Crystals that contain zinc and their maximum zone-centre phonon frequency without LO shift, density, elastic constant C12 and formation energy

This covers 13 crystals that contain zinc. For each one the table gives maximum zone-centre phonon frequency without LO shift, density, elastic constant C12 and formation energy, calculated with PBEsol in the unnamed code.

```
crystal	structure	max. phonon at Γ, no LO shift (cm⁻¹)	density (g/cm³)	C12 (GPa)	formation energy (eV/atom)
Zn2GaPN4	I-4	865.01	5.654	140.8	-0.5404
Sc2ZnO4	spinel	619.87	4.434	122.1	-2.9811
Zn2CuAg	P4/mmm	193.07	9.143	116.1	-0.0790
Zn2Si	antifluorite	249.70	5.365	71.6	0.1117
Cu2ZnSnS4	I-42m	343.33	4.700	68.8	-0.4945
Zn2SnS3	P-3m1	275.13	5.260	64.0	-0.5016
Y3Zn2Cu	P4/mmm	156.36	6.017	55.1	-0.3085
ZnAl4As4Se	R3m	381.43	4.027	45.5	-0.4807
LaZnSi	P6_3/mmc	331.81	5.920	44.9	-0.6651
Zn4CdTeSe4	R3m	228.93	5.547	40.4	-0.5550
K2ZnCdAs2	P-6m2	222.58	4.046	38.8	-0.3856
Zn5HgTe5S	P3m1	307.91	6.037	38.0	-0.3663
Li6ZnAg	R-3m	370.48	2.774	20.3	-0.1003
```

Li6ZnAg has the lowest elastic constant C12 here, 20.3 GPa. At the other end is Zn2GaPN4, with 140.8 GPa. Sorting by maximum zone-centre phonon frequency without LO shift doesn't put the elastic constants C12 in any clear order.